For 9 crystals of space group P-43m that contain phosphorus we compute the volume per atom, density and band gap with optB88-vdW in CP2K. The table gives the values. The column for the mean atomic mass follows from each formula and needs no calculation.

```
crystal,volume per atom (Å³),mean atomic mass (u),density (g/cm³),band gap (eV)
In4As3P,29.173,89.4,5.09,0.00
Ga4Sb3P,27.901,84.4,5.02,0.00
Al4Sb3P,27.577,63.0,3.79,0.84
Ga4As3P,23.260,66.8,4.77,0.23
Al4As3P,22.810,45.5,3.31,1.61
AlGa3P4,20.997,45.0,3.56,1.60
Al3GaP4,20.869,34.3,2.73,1.73
Ga4P3N,18.496,48.2,4.33,0.00
Ga4PN3,13.967,44.0,5.23,0.00
```

Sorting by volume per atom, we find that the mean atomic mass mostly rises along with it. A comparison of AlGa3P4 and Ga4P3N runs against this tendency. AlGa3P4 has the larger volume per atom of the two (20.997 Å³ against 18.496 Å³), while its mean atomic mass (45.0 u) is lower than that of Ga4P3N (48.2 u). Going down the group in the series Al4As3P 22.810 Å³, Ga4As3P 23.260 Å³, In4As3P 29.173 Å³, we see the volume per atom increase step by step.